### Young's modulus, Debye temperature, volume per atom and Poisson's ratio calculated for crystals that contain bismuth

Listed below are 9 crystals that contain bismuth together with their Young's modulus, Debye temperature, volume per atom and Poisson's ratio. Each value comes from a calculation with PBEsol in GPAW.

```
crystal       structure  Young's modulus (GPa)  elastic Debye temperature (K)  volume per atom (Å³)  Poisson's ratio
Ba2YBiO6          Fm-3m                    186                          427.9                  15.7            0.256
YBiO3              P3m1                    112                          313.1                  14.2            0.359
Li6BiSb            Pmmn                     60                          302.2                  17.9            0.191
NaBeBi         P6_3/mmc                     54                          227.6                  24.3            0.219
MgPdBi     half-Heusler                     75                          215.5                  22.2            0.345
Cs2CuBiF6        P4/mmm                     39                          204.8                  19.9            0.287
BiSb                R3m                     56                          166.8                  32.1            0.278
RbBiTe2        P6_3/mmc                     37                          153.8                  37.6            0.274
PdBi2            I4/mmm                     56                          151.1                  24.1            0.363
```

The volume per atom ranges from 14.2 Å³ for YBiO3 to 37.6 Å³ for RbBiTe2. In most cases, a larger volume per atom goes together with a lower Debye temperature. One exception: NaBeBi has a larger volume per atom than Cs2CuBiF6 (24.3 Å³ against 19.9 Å³), while the Debye temperature of NaBeBi is higher (227.6 K against 204.8 K).